**Calculated density of states near the Fermi level and work function: films with (110) faces**

The table below lists the density of states near the Fermi level and work function of 9 films with (110) faces, calculated with PBE in VASP. The structures used here come from an earlier relaxation with LDA, not with the method of the present calculations.

| crystal | crystal structure | film | DOS within 0.2 eV of the Fermi level (states/eV per atom) | work function (eV) |
|---|---|---|---|---|
| LiInO(110) | P4/mmm | 8.3 Å | 0.2 | 4.0 |
| HfC(110) | rock salt | 6.5 Å | 0.3 | 3.3 |
| Au(110) | fcc | 11.4 Å | 0.4 | 5.0 |
| NbAs2(110) | C2/m | 9.3 Å | 0.4 | 4.9 |
| AlCo(110) | CsCl type | 9.9 Å | 0.6 | 4.9 |
| MnCo2Si(110) | Heusler | 3.9 Å | 0.9 | 4.6 |
| AlRu(110) | CsCl type | 10.5 Å | 0.9 | 4.7 |
| Ti2Ag(110) | I4/mmm | 16.1 Å | 1.2 | 3.8 |
| TiCu(110) | P4/mmm | 5.6 Å | 1.4 | 3.9 |

With 1.4 states/eV per atom, the density of states near the Fermi level of TiCu(110) is the highest in this table. The density of states near the Fermi level of LiInO(110), 0.2 states/eV per atom, is the lowest. The work function does not follow the density of states near the Fermi level in any clear way here.